The table below lists elastic constant C33, transverse speed of sound, mean nearest-neighbour distance and Poisson's ratio for 11 crystals of 5 elements. All values were calculated with Stillinger-Weber in LAMMPS.

| crystal | C33 (GPa) | transverse speed of sound (km/s) | mean nearest-neighbour distance (Å) | Poisson's ratio |
|---|---|---|---|---|
| Cd6Hg2Te6SeS (R3m) | 78.98 | 1.805 | 2.6788 | 0.303 |
| Cd2Hg6Te6SeS (R3m) | 72.84 | 1.512 | 2.6757 | 0.333 |
| Cd3HgTe2SeS (P3m1) | 87.50 | 1.911 | 2.6365 | 0.293 |
| Zn2Hg6Te6SeS (R3m) | 76.03 | 1.479 | 2.5882 | 0.347 |
| Zn3CdTe2SeS (P3m1) | 111.71 | 2.380 | 2.5237 | 0.318 |
| Zn2Hg2TeSe2S (P3m1) | 103.48 | 1.885 | 2.5098 | 0.339 |
| Zn2Cd2TeSe2S (P3m1) | 111.94 | 2.429 | 2.5066 | 0.294 |
| ZnCd2HgSe2S2 (R3m) | 114.88 | 2.359 | 2.4921 | 0.278 |
| Zn3Cd3TeSe3S2 (P31m) | 117.80 | 2.531 | 2.4704 | 0.277 |
| Zn3Hg3TeSe2S3 (P31m) | 111.33 | 2.051 | 2.4459 | 0.324 |
| Zn2CdHgSe2S2 (P3m1) | 122.64 | 2.375 | 2.4287 | 0.296 |

The trend is positive. Crystals whose elastic constant C33 is higher usually show a higher transverse speed of sound. The trend fails for ZnCd2HgSe2S2 and Zn3CdTe2SeS. Of the two, ZnCd2HgSe2S2 has the higher elastic constant C33, at 114.88 GPa against 111.71 GPa. Yet its transverse speed of sound of 2.359 km/s is lower than the 2.380 km/s of Zn3CdTe2SeS. Zn2CdHgSe2S2 and Zn2Cd2TeSe2S are another exception. Zn2CdHgSe2S2 has the higher elastic constant C33 (122.64 GPa against 111.94 GPa), but its transverse speed of sound is lower (2.375 km/s against 2.429 km/s). Zn3Cd3TeSe3S2 has the highest transverse speed of sound in the table, at 2.531 km/s. Zn2Hg6Te6SeS has the lowest, at 1.479 km/s.